### Crystals of space group P-62m: calculated electron–phonon coupling constant, mean nearest-neighbour distance and basal-plane phonon-limited resistivity at 300 K

The values in the table were obtained from r2SCAN calculations in the unnamed plane-wave code and cover the electron–phonon coupling constant, mean nearest-neighbour distance and basal-plane phonon-limited resistivity at 300 K of 10 crystals of space group P-62m. The results did not tell us which of these crystals can actually be made, and some of them have so far existed only on paper.

| crystal | electron–phonon coupling λ | mean nearest-neighbour distance (Å) | basal-plane phonon-limited resistivity at 300 K (μΩ cm) |
|---|---|---|---|
| TiTaSi | 0.4 | 2.57 | 86.79 |
| Sc3Al3Ga2Ni | 0.2 | 2.61 | 29.66 |
| Sc3Al3Ga2Pt | 0.2 | 2.67 | 41.39 |
| AlCu5 | 0.2 | 2.55 | 3.89 |
| Ni2Si | 0.2 | 2.32 | 15.85 |
| Zr3Al3Cu2Pd | 0.3 | 2.61 | 70.42 |
| ScPdSi | 0.5 | 2.61 | 52.85 |
| CoRu2 | 0.5 | 2.56 | 34.87 |
| Ni2Ge | 0.2 | 2.36 | 19.83 |
| Pd2Si | 0.4 | 2.47 | 24.65 |

In this set, the mean nearest-neighbour distance was largest for Sc3Al3Ga2Pt, with 2.67 Å, and smallest for Ni2Si, with 2.32 Å. Across the table, the basal-plane phonon-limited resistivity at 300 K was generally higher for crystals whose mean nearest-neighbour distance was larger.

Sc3Al3Ga2Pt did not follow this tendency. Its mean nearest-neighbour distance was larger than that of TiTaSi (2.67 Å against 2.57 Å), yet its basal-plane phonon-limited resistivity at 300 K was lower, at 41.39 μΩ cm against 86.79 μΩ cm. For TiTaSi and CoRu2, the mean nearest-neighbour distance was almost the same (2.57 Å and 2.56 Å), while the basal-plane phonon-limited resistivity at 300 K was clearly different (86.79 μΩ cm and 34.87 μΩ cm).